## Films with (110) faces, density of states near the Fermi level and work function

For 13 films with (110) faces I calculated the density of states near the Fermi level and work function with PBEsol, running the calculations in GPAW. The table lists the results. All structures come from an earlier relaxation with LDA, and I used them as they were.

| crystal | crystal structure | film | DOS within 0.2 eV of the Fermi level (states/eV per atom) | work function (eV) |
|---|---|---|---|---|
| ScSb(110) | rock salt | 10.2 Å | 0.369 | 4.3 |
| InIrBi(110) | half-Heusler | 4.6 Å | 0.632 | 4.2 |
| NbAlRu2(110) | Heusler | 8.6 Å | 0.563 | 4.6 |
| AlFe2Co3(110) | – | 12 Å, Al at the surface | 0.685 | 4.7 |
| TiRu(110) | CsCl type | 12.8 Å | 0.606 | 4.5 |
| Cu(110) | fcc | 6.2 Å | 0.271 | 4.4 |
| TaC(110) | zinc blende | 8.4 Å | 0.344 | 4.2 |
| CoNiSiSn(110) | P4mm | 4.5 Å | 0.861 | 4.6 |
| TiFe2Co3(110) | – | 12 Å, Ti at the surface | 0.917 | 4.4 |
| SrCa2Mg3Sc3Cd3(110) | – | 8 Å, Ca at the surface | 1.197 | 3.4 |
| AlCo(110) | CsCl type | 5.9 Å | 0.840 | 4.9 |
| SrMgScCd(110) | – | 8 Å, Sr at the surface | 1.208 | 3.2 |
| HgPd(110) | P4/mmm | 12.7 Å | 0.287 | 4.6 |

Across this table, the work function shows no clear dependence on the density of states near the Fermi level. I split the table into the 3 crystals that contain scandium and the others. The mean density of states near the Fermi level is 0.925 states/eV per atom for the first group and 0.601 states/eV per atom for the second. The density of states near the Fermi level is highest for SrMgScCd(110), at 1.208 states/eV per atom, and lowest for Cu(110), at 0.271 states/eV per atom.